Calculated minimum direct gaps of 9 crystals of three elements (vdW-DF-cx, SIESTA). The mean atomic mass column comes from the formula alone.

| crystal | structure | mean atomic mass (u) | minimum direct gap (eV) |
|---|---|---|---|
| LiNbO3 | R3c | 30 | 3.4 |
| AlIn3P4 | Cm | 62 | 1.1 |
| In2CdTe4 | I-4 | 122 | 0.7 |
| Cd2HgS3 | I-4m2 | 87 | 0.6 |
| MgCdS2 | Cm | 50 | 2.1 |
| SnSeS | P2/m | 77 | 0.7 |
| Na2NiO2 | P2_1/m | 27 | 0.8 |
| Zr3HfO8 | P-4m2 | 48 | 4.0 |
| ZnCdAs4 | F222 | 80 | 0.8 |

In most cases a crystal with a higher mean atomic mass has a smaller minimum direct gap. MgCdS2 is an exception: its mean atomic mass is higher than that of Na2NiO2 (50 u against 27 u), yet its minimum direct gap is larger (2.1 eV against 0.8 eV).